The table covers 10 films that contain titanium. Its columns give the mean nearest-neighbour distance and surface energy. Every value comes from a calculation with MACE-MPA-0+D3(BJ) in MACE.

| crystal | crystal structure | film | mean nearest-neighbour distance (Å) | surface energy (J/m²) |
|---|---|---|---|---|
| TiPtSi(010) | Pnma | 5.7 Å | 2.463 | 2.9 |
| Ti2Pt2SiGe(11-20) | R3m | 8.3 Å | 2.511 | 2.3 |
| Sc2TiSiO7(010) | Cm | 4.3 Å | 1.784 | 1.7 |
| MgTi2O5(001) | Cmcm | 10.1 Å | 1.852 | 1.5 |
| CdTiO3(10-11) | R-3 | 4.3 Å | 1.896 | 1.2 |
| SrTiO3(100) | I4/mcm | 5.6 Å | 1.970 | 1.2 |
| SrCaTi2O6(100) | I-42m | 5.4 Å | 1.959 | 1.2 |
| KLaTiO4(100) | P4/nmm | 9.5 Å | 2.111 | 1.1 |
| ZrTiPb2O6(010) | Amm2 | 16.0 Å | 2.049 | 1.0 |
| TiO2(001) | C2/m | 6.3 Å | 1.865 | 0.6 |

No clear trend links the mean nearest-neighbour distance to the surface energy in these crystals. Averaged over the 3 crystals that contain silicon, the surface energy is 2.3 J/m². Averaged over the others, it is 1.1 J/m². In surface energy, TiPtSi(010) leads the table with 2.9 J/m². TiO2(001) comes last with 0.6 J/m².